# Calculated minimum direct gap and electron affinity of films that contain carbon

This entry gives the calculated minimum direct gap and electron affinity for 9 films that contain carbon, obtained with PBEsol in CP2K.

| crystal | crystal structure | film | minimum direct gap (eV) | electron affinity (eV) |
|---|---|---|---|---|
| CsRb3CuIrC4(11-20) | P3m1 | 10.9 Å | 0.6 | 1.3 |
| CsCSN(100) | Pnma | 12.3 Å | 4.2 | 1.3 |
| Rb3Sr3C3S2O7F3(11-20) | – | 8 Å, S at the surface | 3.2 | 2.0 |
| SiC(110) | zinc blende | 4.6 Å, H-capped | 2.9 | 2.5 |
| SrC2(110) | I4/mmm | 14.6 Å | 1.8 | 3.2 |
| Ge5C(100) | I-4m2 | 3.7 Å, H-capped | 0.6 | 3.7 |
| Si2GeC(11-20) | R3m | 3.4 Å | 0.8 | 4.2 |
| VAlC2(10-10) | P6_3mc | 5.7 Å | 0.5 | 4.9 |
| BC2N(110) | P222_1 | 12.8 Å | 0.3 | 5.2 |

The minimum direct gap and the electron affinity mostly run in opposite directions: a larger minimum direct gap usually comes with a smaller electron affinity. SiC(110) runs against this trend. Its minimum direct gap is larger than that of CsRb3CuIrC4(11-20) (2.9 eV against 0.6 eV), yet its electron affinity is larger (2.5 eV against 1.3 eV).